### Crystals that contain selenium: density, band gap and volume per atom

For 15 crystals that contain selenium the table gives density, band gap and volume per atom. The numbers were calculated with r2SCAN, run in VASP 6.6.1. Mean atomic mass is read off the composition, so it is not a result of the runs.

```
crystal        structure  density (g/cm³)  band gap (eV)  volume per atom (Å³)  mean atomic mass (u)
Hg6Se5S             P3m1              7.7           0.00                29.125                   136
Ag4TeSe5            I4/m              7.2           0.00                21.852                    95
SnPbTeSe              Pm              6.8           0.58                32.729                   133
ZnCu2PbSe4         I-42m              6.2           0.00                23.931                    89
AlTlSe2           I4/mcm              6.1           0.89                26.609                    97
Sn3PbSeS3          Pm-3m              6.0           0.00                25.758                    92
In8Te6SeS           Cmm2              5.8           0.23                32.064                   112
GeSb2Se4           I-4m2              5.7           0.00                26.094                    90
InSe              I4/mcm              5.7           0.23                28.318                    97
NaSc2AgTe2Se2     P4/mmm              5.5           0.00                24.038                    79
Sn4SeS3             C2/m              5.4           0.00                25.194                    81
Sr3GeSe4           Pm-3m              4.6           1.19                29.143                    81
Zn4SeS3             Pmm2              4.5           2.35                20.301                    55
AlGaSe2           I4/mcm              4.4           0.32                23.806                    64
MgSe2           P6_3/mmc              4.1           0.22                24.704                    61
```

Looking at density, the range runs from 4.1 g/cm³ for MgSe2 up to 7.7 g/cm³ for Hg6Se5S. A higher density usually comes with a higher mean atomic mass here, with some exceptions.

Take ZnCu2PbSe4 and InSe: the density is higher for ZnCu2PbSe4 (6.2 g/cm³ against 5.7 g/cm³), but the mean atomic mass is lower (89 u against 97 u). Take the ratio that defines density, mean atomic mass over volume per atom. InSe has the heavier atoms, but its volume per atom is 28.318 Å³, against 23.931 Å³ for ZnCu2PbSe4. That is why InSe comes out as the less dense crystal.